### Crystals of space group Ccce compared by mean nearest-neighbour distance, density, lattice parameter b and lattice parameter c

The table below gives the mean nearest-neighbour distance, density, lattice parameter b and lattice parameter c of 10 crystals of space group Ccce, calculated with MACE-MPA-0 in MACE 0.3.16.

<table>
<tr><th>crystal</th><th>mean nearest-neighbour distance (Å)</th><th>density (g/cm³)</th><th>b (Å)</th><th>c (Å)</th></tr>
<tr><td>Ag4Sn</td><td>2.827</td><td>8.6</td><td>14.598</td><td>5.00</td></tr>
<tr><td>Ag4Au</td><td>2.769</td><td>10.2</td><td>13.175</td><td>5.49</td></tr>
<tr><td>Ag4Pd</td><td>2.729</td><td>9.1</td><td>12.723</td><td>5.54</td></tr>
<tr><td>Al4Cu</td><td>2.470</td><td>3.3</td><td>10.661</td><td>5.70</td></tr>
<tr><td>NiSn4</td><td>2.726</td><td>7.6</td><td>11.791</td><td>6.26</td></tr>
<tr><td>In4Pd</td><td>2.805</td><td>7.7</td><td>12.078</td><td>6.37</td></tr>
<tr><td>In4Ag</td><td>2.886</td><td>7.3</td><td>12.176</td><td>6.50</td></tr>
<tr><td>AuSn4</td><td>2.906</td><td>8.5</td><td>12.079</td><td>6.53</td></tr>
<tr><td>AuSb4</td><td>2.887</td><td>8.3</td><td>12.577</td><td>6.61</td></tr>
<tr><td>PtPb4</td><td>2.925</td><td>11.9</td><td>12.433</td><td>6.75</td></tr>
</table>

Of all the crystals listed, PtPb4 has the highest density (11.9 g/cm³) and Al4Cu the lowest (3.3 g/cm³). In most cases, going to a crystal with a larger lattice parameter b also brings a higher density. The tendency does not hold everywhere. Take Ag4Sn and PtPb4: Ag4Sn has the larger lattice parameter b, 14.598 Å against 12.433 Å, but its density of 8.6 g/cm³ is lower than the 11.9 g/cm³ of PtPb4. AuSb4 and PtPb4 have nearly the same lattice parameter b, 12.577 Å and 12.433 Å, but clearly different densities: 8.3 g/cm³ and 11.9 g/cm³.